The density of states near the Fermi level and degree of spin polarisation near the Fermi level reported here for 6 crystals that contain cobalt are calculated values. They were obtained with GPAW, using WC. All calculations were performed on structures previously relaxed with r2SCAN. The mean atomic mass is not a calculated quantity. It follows directly from the chemical formula.

```
crystal      structure  DOS within 0.2 eV of the Fermi level (states/eV per atom)  mean atomic mass (u)  degree of spin polarisation (%)
Al4CoPtRh2      P4/mmm                                                       0.47                  71.0                             17.9
CoCu2GeTe4       I-42m                                                       0.55                  96.1                             43.4
Mg2Co3Pt3C2      P-4m2                                                       0.68                  83.5                             25.1
MnFeCo2Ni4        Pmm2                                                       1.00                  57.9                             15.7
NbCo2Pt        Heusler                                                       1.51                 101.5                             55.3
NbCo2Ir        Heusler                                                       2.22                 100.7                             56.2
```

The highest degree of spin polarisation near the Fermi level in the table is found for NbCo2Ir, at 56.2 %, and the lowest for MnFeCo2Ni4, at 15.7 %. The mean atomic masses and degrees of spin polarisation near the Fermi level in the table are broadly correlated: crystals with a higher mean atomic mass mostly show a higher degree of spin polarisation near the Fermi level. Counter to this tendency, the degree of spin polarisation near the Fermi level of NbCo2Pt (55.3 %) is lower than that of NbCo2Ir (56.2 %), even though the mean atomic mass of NbCo2Pt is higher (101.5 u vs 100.7 u).